Table of lattice parameter a, formation energy and density of states near the Fermi level for crystals of space group P-62m that contain nickel

The values below are calculated, not measured. They give the lattice parameter a, formation energy and density of states near the Fermi level of 9 crystals of space group P-62m that contain nickel, from r2SCAN runs in VASP. The mean atomic mass comes from the formula alone, not from the calculations.

| crystal | a (Å) | mean atomic mass (u) | formation energy (eV/atom) | DOS within 0.2 eV of the Fermi level (states/eV per atom) |
|---|---|---|---|---|
| Zr6In2Ni | 8.0778 | 93 | -0.330 | 1.184 |
| Zr6NiSn2 | 7.9386 | 94 | -0.492 | 0.889 |
| Zr6Ga2Ni | 7.8106 | 83 | -0.455 | 1.098 |
| LaZnNi | 7.2361 | 88 | -0.368 | 0.696 |
| ZrAlNi | 6.8455 | 59 | -0.687 | 0.458 |
| HfAlNi | 6.8348 | 88 | -0.684 | 0.364 |
| TiGaNi | 6.7020 | 59 | -0.591 | 0.551 |
| NiRuSi | 6.6353 | 63 | -0.349 | 1.020 |
| ZnNiAg | 6.1751 | 77 | 0.126 | 0.408 |

The lattice parameter a is largest for Zr6In2Ni (8.0778 Å) and smallest for ZnNiAg (6.1751 Å). Crystals with a larger lattice parameter a mostly have a higher mean atomic mass as well. There are exceptions. Compare ZrAlNi and ZnNiAg: lattice parameter a 6.8455 Å and 6.1751 Å, mean atomic mass 59 u and 77 u. Here the crystal with the larger lattice parameter a has the lower mean atomic mass, against the trend. ZrAlNi and HfAlNi have nearly the same lattice parameter a: 6.8455 Å and 6.8348 Å. Their mean atomic mass differs clearly, 59 u against 88 u.